### Table of elastic constant C33, minimum optical phonon frequency and density for crystals of space group R3m

The table holds 13 crystals of space group R3m with their elastic constant C33, minimum optical phonon frequency and density, all calculated with MACE-MPA-0 using MACE.

| crystal | C33 (GPa) | min. optical phonon at Γ (cm⁻¹) | density (g/cm³) |
|---|---|---|---|
| Cd4HgSe2S3 | 73.21 | 19.87 | 5.363 |
| Al4InSb4As | 94.15 | 30.34 | 4.398 |
| MgTiNi2Bi2 | 121.45 | 65.39 | 8.553 |
| MgBe3Te2S2 | 130.73 | 53.72 | 3.644 |
| Li4Au2SiSn | 131.14 | 47.51 | 7.452 |
| Ca2MgZn2O5 | 169.79 | 32.48 | 3.565 |
| Si13Ge | 172.18 | 54.62 | 2.519 |
| Ti2NiPtSn2 | 201.14 | 85.60 | 8.606 |
| Si3GeSn2C4 | 260.75 | 58.78 | 4.945 |
| ZrHf2SnO8 | 290.68 | 83.35 | 8.665 |
| TaNbMnCr3 | 306.44 | 126.00 | 9.781 |
| MnCoNi2 | 322.45 | 100.52 | 8.219 |
| FeNi2Pd | 351.53 | 85.63 | 9.246 |

The density runs from 2.519 g/cm³ for Si13Ge up to 9.781 g/cm³ for TaNbMnCr3. As a rough rule, a higher density comes with a higher minimum optical phonon frequency in these crystals. One exception is Cd4HgSe2S3: its density is higher than that of Si13Ge (5.363 g/cm³ against 2.519 g/cm³), yet its minimum optical phonon frequency is lower (19.87 cm⁻¹ against 54.62 cm⁻¹).